# Calculated change in volume per atom and distance to the site's neighbours for a set of point defects in crystals that contain carbon

Using GFN1-xTB within tblite, we calculated the change in volume per atom and distance to the site's neighbours of 10 point defects in crystals that contain carbon. The results are collected in the table.

```
crystal    crystal structure                      defect  change in volume (%)  mean distance to neighbours (Å)
C                    diamond  Br-doped, cell of 54 atoms                  5.62                             1.98
Si4GeSnC4                 Cm   B-doped, cell of 30 atoms                  0.98                             2.03
SiC                     R-3m                    3.85% Ga                  0.65                             2.12
Ti4CN                  I-4m2   O-doped, cell of 30 atoms                  0.25                             2.15
TiC                rock salt  Mo-doped, cell of 32 atoms                  0.14                             2.16
Ti2CN                   R-3m                    7.14% Zr                  0.66                             2.20
Ti7C3N4                  R3m                    14.3% Zr                  0.91                             2.21
Si4SnC5                  R3m  As-doped, cell of 40 atoms                  3.44                             2.28
Ti4WC5                  R-3m                     6.67% P                  3.68                             2.33
Si4Ge3C                P-43m  As-doped, cell of 32 atoms                 −0.74                             2.44
```

A comparison of the distance to the site's neighbours with the change in volume per atom yields no discernible pattern across this set. The largest distance to the site's neighbours in the table, 2.44 Å, belongs to As-doped Si4Ge3C, and the smallest, 1.98 Å, to Br-doped C.